The table below gives the density of states near the Fermi level and maximum atomic spin moment for 9 films with (001) faces. All values were obtained from PBE calculations carried out in SIESTA.

<table>
<tr><th>crystal</th><th>crystal structure</th><th>film</th><th>DOS within 0.2 eV of the Fermi level (states/eV per atom)</th><th>max. spin moment of an atom (μB)</th></tr>
<tr><td>VMnO4(001)</td><td>P2_1/c</td><td>9.8 Å</td><td>0.272</td><td>3.6</td></tr>
<tr><td>MnP(001)</td><td>Pnma</td><td>5.8 Å</td><td>0.821</td><td>2.6</td></tr>
<tr><td>Fe(001)</td><td>bcc</td><td>9.9 Å</td><td>0.991</td><td>3.1</td></tr>
<tr><td>Fe2NiPt3(001)</td><td>P2/m</td><td>19.8 Å</td><td>1.012</td><td>3.2</td></tr>
<tr><td>MnNi2Ge2(001)</td><td>Cmcm</td><td>5.0 Å</td><td>1.038</td><td>3.4</td></tr>
<tr><td>Co(001)</td><td>fcc</td><td>14.1 Å</td><td>1.172</td><td>1.9</td></tr>
<tr><td>Co4Ir(001)</td><td>C2/m</td><td>16.1 Å</td><td>1.353</td><td>1.9</td></tr>
<tr><td>AlCo2Ru2(001)</td><td>–</td><td>7 Å, Co at the surface</td><td>1.540</td><td>2.2</td></tr>
<tr><td>Ni(001)</td><td>fcc</td><td>7.0 Å</td><td>1.836</td><td>0.7</td></tr>
</table>

In general, the density of states near the Fermi level decreases as the maximum atomic spin moment increases, so that a larger maximum atomic spin moment mostly goes with a lower density of states near the Fermi level. This trend is not without exceptions. MnNi2Ge2(001) has a larger maximum atomic spin moment than MnP(001) (3.4 μB against 2.6 μB), yet its density of states near the Fermi level is higher (1.038 states/eV per atom against 0.821 states/eV per atom).

The mean maximum atomic spin moment is 3.2 μB among the 3 crystals that contain manganese and 2.2 μB among the remaining ones. With a maximum atomic spin moment of 3.6 μB, VMnO4(001) stands at the upper end of the range, while Ni(001), at 0.7 μB, marks the lower end.